### Band gaps of crystals of space group P-43m that contain sulfur, calculated

We calculated band gaps for 7 crystals of space group P-43m that contain sulfur. The runs used MS2 in GPAW. Results are in the table. Before these calculations, the structures were relaxed with PBEsol. The calculations do not give the mean atomic mass. The formula fixes it.

| crystal | mean atomic mass (u) | band gap (eV) |
|---|---|---|
| TaAu3S4 | 113 | 0.6 |
| Rb4WS4 | 73 | 0.0 |
| Rb4MoS4 | 63 | 1.0 |
| TaCu3S4 | 62 | 2.1 |
| NbCu3S4 | 51 | 1.9 |
| Na3TaS4 | 47 | 3.6 |
| Li3TaS4 | 41 | 3.5 |

The trend is negative. Crystals whose mean atomic mass is higher usually show a smaller band gap. TaAu3S4 and Rb4WS4 do not fit. With 113 u against 73 u, TaAu3S4 has the higher mean atomic mass. Its band gap, 0.6 eV, is nonetheless larger than that of Rb4WS4, 0.0 eV. For crystals that contain tantalum (4 of them), the average band gap is 2.5 eV. For the others it is 1.0 eV.